Crystals of space group R3m: effective electron mass, band gap and effective hole mass

Here are 11 crystals of space group R3m with their effective electron mass, band gap and effective hole mass. These values come from PBEsol calculations run in SIESTA. Before these calculations, the structures had been relaxed with a different method, r2SCAN. Unlike the other columns, the mean atomic mass is simply worked out from the formula.

```
crystal     mean atomic mass (u)  electron mass (mₑ)  band gap (eV)  hole mass (mₑ)
Na2Zr3Cl8                  46.40                3.05          0.432            2.45
Sc3AlInN5                  34.67                0.45          0.794            0.59
Sc2AlIn2N5                 41.66                0.39          0.898            0.57
YSc2Ga2N5                  38.83                0.28          0.374            0.49
Zn7Se3S4                   58.77                0.14          1.604            0.37
Zn4PbTe4Se                105.81                0.72          0.407            0.32
ZnCd4Se2S3                 76.91                0.09          0.625            0.26
Mg2Cd3Te5                 102.38                0.10          1.160            0.26
AlGa3TlP5                  59.54                0.09          0.609            0.22
AlIn4P5                    64.11                0.08          1.011            0.18
Zn4HgTe5                  110.01                0.05          0.504            0.17
```

On the whole, effective electron mass and effective hole mass rise together here. Where the effective electron mass is larger, the effective hole mass is usually larger as well. For Zn4PbTe4Se and Sc2AlIn2N5, the effective electron mass is 0.72 mₑ and 0.39 mₑ, and the effective hole mass is 0.32 mₑ and 0.57 mₑ. Here the crystal with the larger effective electron mass has the smaller effective hole mass, against the tendency. The largest effective electron mass in the table belongs to Na2Zr3Cl8 (3.05 mₑ). The smallest belongs to Zn4HgTe5 (0.05 mₑ).